## Log entry: maximum zone-centre phonon frequency without LO shift, volume per atom and density of crystals of the CsCl type that contain tungsten

The table holds 6 crystals of the CsCl type that contain tungsten with their maximum zone-centre phonon frequency without LO shift, volume per atom and density, all calculated with PET-OMat-S using UPET 0.3.1.

```
crystal  max. phonon at Γ, no LO shift (cm⁻¹)  volume per atom (Å³)  density (g/cm³)
MnW                                     143.1                  13.5           14.686
NiW                                      45.7                  13.5           14.934
CoW                                      83.8                  13.6           14.849
CuW                                     196.1                  13.9           14.725
WMo                                     175.7                  16.0           14.541
NbW                                     229.1                  17.1           13.420
```

Crystals with a higher maximum zone-centre phonon frequency without LO shift mostly have a larger volume per atom as well, though not in every case. Compare MnW and CoW. The maximum zone-centre phonon frequency without LO shift of MnW is higher (143.1 cm⁻¹ against 83.8 cm⁻¹), and still its volume per atom is smaller (13.5 Å³ against 13.6 Å³).